**Crystals of four elements: mean nearest-neighbour distance, basal-plane Drude plasma energy and electron–phonon coupling constant**

The table lists the mean nearest-neighbour distance, basal-plane Drude plasma energy and electron–phonon coupling constant of 14 crystals of four elements, calculated with r2SCAN in the unnamed code. Some of these crystals exist only on paper, and calculations of this kind cannot tell whether they can be made.

| crystal | structure | mean nearest-neighbour distance (Å) | basal-plane Drude plasma energy (eV) | electron–phonon coupling λ |
|---|---|---|---|---|
| ZrHfCN | P4/mmm | 2.3040 | 6.216 | 0.49 |
| BaAuSi2Ge | I4mm | 2.7204 | 5.865 | 0.45 |
| Ta2NbCN2 | P3m1 | 2.2190 | 4.792 | 0.31 |
| TaAlCoPt | P4mm | 2.5356 | 4.767 | 0.22 |
| TaMo2CN2 | P3m1 | 2.1817 | 4.364 | 0.64 |
| TaWMoP3 | R3 | 2.4719 | 4.231 | 0.35 |
| ZrTaV2Ge2 | P4mm | 2.6124 | 3.853 | 0.27 |
| VMoSiC | P3m1 | 2.2352 | 3.845 | 0.82 |
| Nb2MoCN2 | P-6m2 | 2.1940 | 3.160 | 0.28 |
| TiTaAlW | P4mm | 2.7576 | 3.141 | 0.51 |
| HfTaCN | P3m1 | 2.2270 | 2.975 | 0.41 |
| ZrTaVN3 | P-6 | 2.1111 | 2.922 | 0.54 |
| AlGa2AsN2 | P3m1 | 2.0048 | 2.834 | 0.24 |
| TaNbVN3 | P-6 | 2.0577 | 2.775 | 0.17 |

Across the table the electron–phonon coupling constant ranges from 0.17 for TaNbVN3 to 0.82 for VMoSiC. We see no clear link between the basal-plane Drude plasma energy and the electron–phonon coupling constant among these crystals. The mean electron–phonon coupling constant is 0.25 for the 3 crystals that contain niobium and 0.45 for all others. With a basal-plane Drude plasma energy of 3.853 eV for ZrTaV2Ge2 and 3.845 eV for VMoSiC, the two are close in basal-plane Drude plasma energy, yet their electron–phonon coupling constants differ clearly: 0.27 against 0.82.